## Density, mean nearest-neighbour distance, bulk modulus and minimum direct gap of crystals that contain oxygen

We calculated the density, mean nearest-neighbour distance, bulk modulus and minimum direct gap of 6 crystals that contain oxygen. The method was rSCAN, and the runs were done in VASP 6.6.1.

```
crystal                    density (g/cm³)  mean nearest-neighbour distance (Å)  bulk modulus (GPa)  minimum direct gap (eV)
BaO (rock salt)                        6.0                                 2.77               76.74                     2.35
CaO (rock salt)                        3.4                                 2.40              118.74                     4.57
MgCdO2 (P4/mmm)                        6.0                                 2.26              157.42                     2.75
MgO (rock salt)                        3.6                                 2.09              172.90                     5.75
HfPbO3 (cubic perovskite)             10.3                                 2.23              185.31                     2.93
SnO2 (rutile)                          6.9                                 2.06              216.34                     1.73
```

Now compare the bulk modulus with the mean nearest-neighbour distance. Crystals whose bulk modulus is higher mostly have a smaller mean nearest-neighbour distance. This is a tendency, not a strict rule. HfPbO3 and MgO break the pattern. The bulk modulus of HfPbO3 is higher: 185.31 GPa against 172.90 GPa. But its mean nearest-neighbour distance is larger: 2.23 Å against 2.09 Å.